## Crystals of space group P3m1: calculated volume per atom, Fermi velocity and density

The table lists the volume per atom, Fermi velocity and density of 11 crystals of space group P3m1, as calculated at the PBEsol level with GPAW.

| crystal | volume per atom (Å³) | mean Fermi velocity (×10⁵ m/s) | density (g/cm³) |
|---|---|---|---|
| AlCoCuIr | 12.577 | 2.330 | 11.278 |
| CoCuAgBi | 17.457 | 2.514 | 10.448 |
| TaVN2 | 11.643 | 2.594 | 9.267 |
| TiTaC | 13.160 | 2.693 | 10.129 |
| NiCuRu2 | 12.393 | 3.162 | 10.866 |
| GaInSbP | 26.922 | 3.399 | 5.201 |
| NbCrC | 11.675 | 3.809 | 7.439 |
| RhRu | 13.489 | 4.705 | 12.555 |
| VPbCO | 15.569 | 5.225 | 7.630 |
| NbMoN | 12.721 | 5.496 | 8.827 |
| NbWC | 12.972 | 6.379 | 12.322 |

No clear relation between the volume per atom and the Fermi velocity is apparent in this table. The extremes of the volume per atom are given by GaInSbP with 26.922 Å³ at the upper end and by TaVN2 with 11.643 Å³ at the lower end. Although TiTaC and NbWC have almost equal volumes per atom (13.160 Å³ and 12.972 Å³), a clear difference in the Fermi velocity is found, with 2.693 ×10⁵ m/s against 6.379 ×10⁵ m/s.